## Calculated Debye temperature, elastic constant C12 and shear modulus of crystals of space group P312

The table below gives calculated values of the Debye temperature, elastic constant C12 and shear modulus for 9 crystals of space group P312. All calculations used PET-MAD-S 1.6 as implemented in UPET 0.3.1.

<table>
<tr><th>crystal</th><th>elastic Debye temperature (K)</th><th>C12 (GPa)</th><th>shear modulus (GPa)</th></tr>
<tr><td>Ta4CN</td><td>398.9</td><td>159</td><td>125.6</td></tr>
<tr><td>Ta6CN2</td><td>392.8</td><td>144</td><td>122.6</td></tr>
<tr><td>Nb6CN2</td><td>444.8</td><td>149</td><td>82.3</td></tr>
<tr><td>CdMoSiO6</td><td>476.0</td><td>171</td><td>55.8</td></tr>
<tr><td>LiZnAlF6</td><td>548.0</td><td>66</td><td>49.9</td></tr>
<tr><td>CaTiMoO6</td><td>498.8</td><td>128</td><td>49.9</td></tr>
<tr><td>CaMoGeO6</td><td>475.9</td><td>132</td><td>49.7</td></tr>
<tr><td>SrMoGeO6</td><td>422.7</td><td>124</td><td>44.0</td></tr>
<tr><td>BaMoGeO6</td><td>370.1</td><td>114</td><td>37.3</td></tr>
</table>

At 171 GPa, the elastic constant C12 of CdMoSiO6 is the highest in the table. That of LiZnAlF6, 66 GPa, is the lowest. A higher elastic constant C12 is, for most entries, accompanied by a higher shear modulus. Exceptions do occur. CdMoSiO6 has a higher elastic constant C12 than Ta6CN2 (171 GPa against 144 GPa), yet its shear modulus is lower (55.8 GPa against 122.6 GPa).